# Films with (100) faces: calculated mean nearest-neighbour distance and surface energy

Here we have 6 films with (100) faces, and for each of them the mean nearest-neighbour distance and surface energy as calculated with PET-OMat-S. The calculations were run in UPET 0.3.1.

| crystal | crystal structure | film | mean nearest-neighbour distance (Å) | surface energy (J/m²) |
|---|---|---|---|---|
| AlGa4As5(100) | Imm2 | 8.1 Å | 2.4678 | 0.6 |
| TaNbN2(100) | Imm2 | 7.3 Å | 2.1494 | 2.7 |
| ZrO2(100) | P4_2/nmc | 5.4 Å | 2.0663 | 1.6 |
| MgIn3(100) | I4/mmm | 11.5 Å | 3.2454 | 0.4 |
| CrGeTe2(100) | Pnnm | 10.2 Å | 2.7866 | 0.2 |
| ZrTiN(100) | Pmn2_1 | 7.8 Å | 2.0633 | 2.1 |

The largest mean nearest-neighbour distance in the table belongs to MgIn3(100), at 3.2454 Å, and the smallest to ZrTiN(100), at 2.0633 Å. If we compare the surface energy with the mean nearest-neighbour distance, the one generally rises as the other falls, though not in every case. The tendency does not always hold. For TaNbN2(100) the surface energy is 2.7 J/m², for ZrO2(100) it is 1.6 J/m². The mean nearest-neighbour distance of TaNbN2(100) is 2.1494 Å, which is larger than the 2.0663 Å of ZrO2(100).